The density, minimum optical phonon frequency and Young's modulus of 11 crystals of space group Cm were determined by PBEsol calculations in the unnamed plane-wave code and are presented below.

```
crystal     density (g/cm³)  min. optical phonon at Γ (cm⁻¹)  Young's modulus (GPa)
SiGeSnN4                6.3                            99.86                 382.26
SiGe3Sn2N8              6.6                           124.92                 330.79
B4SbAsP2                4.6                           132.06                 290.63
Ti3VO8                  3.8                           129.10                 172.89
Sc2NbSbO8               4.4                            73.63                 139.46
Si7Ge4Sn                3.8                            51.76                 125.23
Si7Ge4Pb                4.3                            33.60                 115.27
GaSb3P4                 5.4                            64.24                  69.55
ZnGaAgSe3               5.6                            34.81                  58.29
HgCdSe2                 6.9                            21.43                  40.03
Sc3GaP4                 2.8                            39.00                  22.50
```

The Young's modulus and the density do not appear to be correlated in any systematic way for these crystals. The density ranges from 2.8 g/cm³ for Sc3GaP4 to 6.9 g/cm³ for HgCdSe2.